The table below lists the Young's modulus, Poisson's ratio, bulk modulus and minimum direct gap of 12 crystals that contain antimony, all of which I calculated with LDA in GPAW 26.7.0.

<table>
<tr><th>crystal</th><th>structure</th><th>Young's modulus (GPa)</th><th>Poisson's ratio</th><th>bulk modulus (GPa)</th><th>minimum direct gap (eV)</th></tr>
<tr><td>CaZnSbF</td><td>P4/nmm</td><td>34.4</td><td>0.41</td><td>62.47</td><td>0.28</td></tr>
<tr><td>YPtSb</td><td>half-Heusler</td><td>143.8</td><td>0.30</td><td>117.29</td><td>0.50</td></tr>
<tr><td>ScPtSb</td><td>half-Heusler</td><td>158.6</td><td>0.30</td><td>133.24</td><td>1.06</td></tr>
<tr><td>AlGaSbAs</td><td>P3m1</td><td>91.1</td><td>0.27</td><td>65.39</td><td>0.33</td></tr>
<tr><td>SbAsO4</td><td>I4_1/a</td><td>50.0</td><td>0.45</td><td>154.87</td><td>2.33</td></tr>
<tr><td>Al2SbAs</td><td>P-4m2</td><td>88.9</td><td>0.27</td><td>64.97</td><td>0.66</td></tr>
<tr><td>AlSb</td><td>zinc blende</td><td>77.5</td><td>0.27</td><td>57.09</td><td>1.58</td></tr>
<tr><td>Al3SbP2</td><td>P3m1</td><td>101.6</td><td>0.28</td><td>75.37</td><td>0.81</td></tr>
<tr><td>ScPdSb</td><td>half-Heusler</td><td>140.9</td><td>0.30</td><td>120.41</td><td>1.28</td></tr>
<tr><td>Ca3SbN</td><td>Pm-3m</td><td>133.6</td><td>0.18</td><td>68.56</td><td>0.29</td></tr>
<tr><td>Al3Sb2As</td><td>I-4m2</td><td>83.3</td><td>0.26</td><td>58.90</td><td>0.89</td></tr>
<tr><td>BaMg2Sb2</td><td>P-3m1</td><td>68.0</td><td>0.23</td><td>42.70</td><td>1.52</td></tr>
</table>

In this table the Young's modulus and the minimum direct gap show no clear relation. The largest minimum direct gap in the table belongs to SbAsO4 (2.33 eV), the smallest to CaZnSbF (0.28 eV).